## Band gap on the k-point mesh and maximum atomic spin moment for a set of crystals that contain niobium

Listed are 17 crystals that contain niobium together with their band gap on the k-point mesh and maximum atomic spin moment. The numbers come from calculations with r2SCAN, run in VASP 6.6.1. The crystal structures were relaxed beforehand with PBE+U, a different method from the one used for the values here. A gap below 0.1 eV counts as zero.

| crystal | gap on the k-point mesh (eV) | max. spin moment of an atom (μB) |
|---|---|---|
| NbMnF7 (P2_1/m) | 2.6 | 4.64 |
| LiNbMnO4 (P4_322) | 2.5 | 4.45 |
| NbVZn2O7 (Ima2) | 2.0 | 0.00 |
| NbMn2SbO6 (Cmcm) | 1.7 | 4.50 |
| Rb3Nb3Co2O12 (P-62m) | 1.6 | 2.79 |
| ScNbCo2O6 (R3) | 1.4 | 2.67 |
| LiNbV2O8 (Pmmn) | 1.3 | 0.00 |
| Rb2Nb4Co2O13 (C2/m) | 1.3 | 2.69 |
| NbMn3AgO6 (R-3c) | 1.1 | 4.50 |
| NbVInO6 (P4_2nm) | 0.6 | 1.01 |
| NbVMn2O7 (Ima2) | 0.5 | 4.55 |
| Ba3NbCoO7 (Aea2) | 0.5 | 2.85 |
| NbV3Cu2O8 (R-3m) | 0.2 | 1.83 |
| NbNiO2F2 (C2/c) | 0.2 | 1.08 |
| Ba5Nb4MnO15 (R-3m) | 0.0 | 4.48 |
| NbFeO2F2 (Imma) | 0.0 | 3.62 |
| Na2NbNi3O8 (R-3m) | 0.0 | 1.05 |

The maximum atomic spin moment barely separates LiNbMnO4 from NbMn3AgO6, 4.45 μB against 4.50 μB, while the band gap on the k-point mesh does: 2.5 eV for LiNbMnO4 and 1.1 eV for NbMn3AgO6. Within this table, the maximum atomic spin moment and the band gap on the k-point mesh look unrelated.